For 12 cobalt-doped crystals, change in volume per atom, substitution energy and distance to the site's neighbours were calculated with PET-OMat-S using UPET. The results are given below.

| crystal | crystal structure | defect | change in volume (%) | substitution energy (eV) | mean distance to neighbours (Å) |
|---|---|---|---|---|---|
| InN | wurtzite | Co-doped, cell of 36 atoms | -1.573 | 1.925 | 2.0076 |
| Si2Ge | Cm | Co-doped, cell of 24 atoms | -1.270 | 1.700 | 2.2608 |
| Ge | P6_3/mmc | Co-doped, cell of 48 atoms | -0.887 | 1.732 | 2.3148 |
| AlNi | P4/mmm | Co-doped, −1% biaxial strain in the (001) plane, cell of 32 atoms | -0.116 | 0.207 | 2.4846 |
| Fe2B | I4/mcm | Co-doped, cell of 24 atoms | -0.266 | 0.057 | 2.4874 |
| TiAs | NiAs type | Co-doped, −0.8% biaxial strain in the (0001) plane, cell of 36 atoms | -1.617 | 1.961 | 2.4957 |
| Ni2Si | Pnma | Co-doped, cell of 24 atoms | -0.167 | 0.140 | 2.5435 |
| TiNiSi2 | Pmmm | Co-doped, cell of 32 atoms | -0.066 | 0.122 | 2.6060 |
| FePd | R-3m | Co-doped, cell of 32 atoms | -0.232 | 0.110 | 2.6812 |
| Cu2Sb | P4/nmm | Co-doped, −1.5% biaxial strain in the (001) plane, cell of 24 atoms | -0.760 | 0.034 | 2.6839 |
| BaIn9Ir2 | P6/mmm | Co-doped, cell of 24 atoms | -1.435 | 0.586 | 2.7709 |
| Ti2AlN | P6_3/mmc | Co-doped, cell of 32 atoms | -1.018 | 1.230 | 2.8851 |

Crystals with a higher substitution energy tend to have a smaller change in volume per atom. The tendency does not hold for Co-doped AlNi compared with Co-doped Cu2Sb. With substitution energy values of 0.207 eV and 0.034 eV, their changes in volume per atom are -0.116 % and -0.760 %, so the change in volume per atom of Co-doped AlNi is larger. Averaged over the 3 entries that contain nickel, the change in volume per atom is -0.116 %, compared with -1.006 % for the rest.